Sheets that contain selenium: work function and density of states near the Fermi level

We calculated work function and density of states near the Fermi level for 8 sheets that contain selenium with r2SCAN. GPAW 26.7.0 was used for all runs. The results are listed below. Structures were taken from an earlier relaxation with PBEsol.

```json
[
  {"crystal": "NiSe", "work function (eV)": 4.65, "DOS within 0.2 eV of the Fermi level (states/eV per atom)": 1.21},
  {"crystal": "TaSnSe2S2", "work function (eV)": 5.28, "DOS within 0.2 eV of the Fermi level (states/eV per atom)": 0.36},
  {"crystal": "VMoSe4", "work function (eV)": 5.51, "DOS within 0.2 eV of the Fermi level (states/eV per atom)": 0.58},
  {"crystal": "TiMoTe2Se2", "work function (eV)": 4.78, "DOS within 0.2 eV of the Fermi level (states/eV per atom)": 0.46},
  {"crystal": "TiMoSe4", "work function (eV)": 5.14, "DOS within 0.2 eV of the Fermi level (states/eV per atom)": 0.52},
  {"crystal": "Nb2Se3S", "work function (eV)": 5.77, "DOS within 0.2 eV of the Fermi level (states/eV per atom)": 0.73},
  {"crystal": "MoSnSe4", "work function (eV)": 5.37, "DOS within 0.2 eV of the Fermi level (states/eV per atom)": 0.57},
  {"crystal": "CrAsSe4", "work function (eV)": 5.77, "DOS within 0.2 eV of the Fermi level (states/eV per atom)": 0.27}
]
```

For these crystals, the density of states near the Fermi level and the work function appear unrelated.